Below are the minimum optical phonon frequency and maximum zone-centre phonon frequency without LO shift of 14 crystals that contain tin. All values come from calculations with PET-OMat-S in UPET 0.3.1.

```
crystal,structure,min. optical phonon at Γ (cm⁻¹),"max. phonon at Γ, no LO shift (cm⁻¹)"
PtIr3Sn4,R3,44.4,183.9
Ge5SnPb4,Imm2,33.4,196.1
InNiCuSn,Pmm2,35.0,219.0
Cs2SnCl6,Fm-3m,37.3,279.5
Al13Co2Sn,Amm2,-52.4,364.2
YRu3SiSn,P-6m2,-44.4,380.4
MgSn3O4,Amm2,55.0,499.6
Si2SnC,Fmm2,142.1,678.2
TiSnO4,Cmmm,-144.8,734.9
GeSnN2,I-42d,-177.8,735.8
Si2SnC3,I-4m2,182.2,763.6
Si3SnPbC3,Cm,26.9,863.3
SiGeSn2O8,P-4m2,-146.5,1075.8
ZrCo2SnH6,Amm2,77.6,1532.0
```

Of the crystals in the table, Si2SnC3 has the highest minimum optical phonon frequency (182.2 cm⁻¹) and GeSnN2 has the lowest minimum optical phonon frequency (−177.8 cm⁻¹). Sorting the crystals by minimum optical phonon frequency leaves the maximum zone-centre phonon frequency without LO shift without any clear order, so the two appear unrelated in this set. Averaged over the 3 crystals that contain carbon, the minimum optical phonon frequency comes to 117.1 cm⁻¹, compared with −25.7 cm⁻¹ for the rest.

Negative entries in the phonon table are the way imaginary frequencies are written. Where one appears, the structure is not stable as given.